## Crystals of space group Amm2: maximum zone-centre phonon frequency without LO shift and density

Here are 8 crystals of space group Amm2 with their maximum zone-centre phonon frequency without LO shift and density. The values come from PET-OMAD-S calculations run in UPET. Mean atomic mass is listed for reference. It follows from the formula.

\begin{tabular}{lrrr}
\hline
crystal & max. phonon at Γ, no LO shift (cm⁻¹) & mean atomic mass (u) & density (g/cm³) \\
\hline
HfTaNb4N6 & 649.7 & 68 & 10.6 \\
Ti2NbVSi8 & 471.9 & 39 & 4.7 \\
Al3B3SbN5 & 1304.3 & 25 & 3.2 \\
Al3B3AsN5 & 1345.1 & 22 & 3.1 \\
YGa2In3N6 & 620.7 & 55 & 7.6 \\
Si2Sn3C3 & 1077.4 & 56 & 5.3 \\
Ag4SiGeSb4 & 349.9 & 102 & 7.3 \\
Al3B3PN5 & 1370.8 & 18 & 2.8 \\
\hline
\end{tabular}

The highest maximum zone-centre phonon frequency without LO shift belongs to Al3B3PN5 (1370.8 cm⁻¹), the lowest to Ag4SiGeSb4 (349.9 cm⁻¹). As a rule, though with exceptions, the mean atomic mass is lower where the maximum zone-centre phonon frequency without LO shift is higher. Compare HfTaNb4N6 and Ti2NbVSi8: HfTaNb4N6 has a maximum zone-centre phonon frequency without LO shift of 649.7 cm⁻¹ and Ti2NbVSi8 one of 471.9 cm⁻¹, so HfTaNb4N6 has the higher maximum zone-centre phonon frequency without LO shift. Its mean atomic mass is higher, though: 68 u for HfTaNb4N6, 39 u for Ti2NbVSi8. Averaged over the 3 crystals that contain boron, the maximum zone-centre phonon frequency without LO shift is 1340.1 cm⁻¹. For the rest it is 633.9 cm⁻¹.